**On the volume per atom and density of crystals of space group P3m1**

Calculations with VASP at the PBE+D3(BJ) level furnish the volume per atom and density of the 10 crystals of space group P3m1 collected in the following table.

```
crystal      volume per atom (Å³)  density (g/cm³)
Al2Sb4As3P3                 27.57            4.311
TiNbSeS3                    19.10            4.577
Cd2SbBr                     30.15            5.872
NbMo3Se4S4                  18.85            6.057
WMo3Se2S6                   17.88            6.363
Ga2Hg2Se3S                  23.86            7.044
Mo4Te3Se3S2                 20.61            7.169
Zr2Pt2Se7S                  22.01            7.277
NbW3Se4S4                   18.87            7.981
Pt3SnSe7S                   20.87            8.547
```

At 30.15 Å³, the volume per atom of Cd2SbBr is the largest in the table, whereas that of WMo3Se2S6, at 17.88 Å³, is the smallest. No evident connection between the density and the volume per atom emerges from these values. For any crystal, the density follows from two quantities alone: the mean atomic mass and the volume per atom. The former in u divided by the latter in Å³, times 1.6605, yields g/cm³. If one separates the 3 crystals that contain niobium from the others, the mean volume per atom is 18.94 Å³ in the first group and 23.28 Å³ in the second.